Ionisation energy and band gap across films with (100) faces

This table gives ionisation energy and band gap for 7 films with (100) faces. Calculations done in VASP at the TM level. Structures were relaxed beforehand with a different method, HSE06.

| crystal | crystal structure | film | ionisation energy (eV) | band gap (eV) |
|---|---|---|---|---|
| CdSn4Se5(100) | I4/m | 9.3 Å | 4.379 | 0.63 |
| Mg2ZnCdSe4(100) | I-42m | 14.8 Å | 6.062 | 0.86 |
| Sn2Te5(100) | C2/m | 5.8 Å | 4.659 | 1.08 |
| Mg2ZnSe2S(100) | Cmc2_1 | 18.5 Å | 6.070 | 2.77 |
| SrAlGaS4(100) | P4/nbm | 11.0 Å | 6.447 | 3.04 |
| ScZrTaO6(100) | P4_2nm | 7.2 Å | 7.531 | 3.47 |
| MgF2(100) | rutile | 13.9 Å | 9.550 | 6.45 |

Ionisation energy runs from 4.379 eV for CdSn4Se5(100) up to 9.550 eV for MgF2(100). Trend: higher ionisation energy, larger band gap. It holds for most rows, not all.

Mg2ZnCdSe4(100) and Sn2Te5(100) go against this. Ionisation energy: 6.062 eV for Mg2ZnCdSe4(100), 4.659 eV for Sn2Te5(100). Band gap: 0.86 eV for Mg2ZnCdSe4(100), 1.08 eV for Sn2Te5(100). So Mg2ZnCdSe4(100) has the higher ionisation energy but the smaller band gap. Of these crystals, 3 contain selenium. Their ionisation energies average 5.504 eV, against 7.047 eV for the others.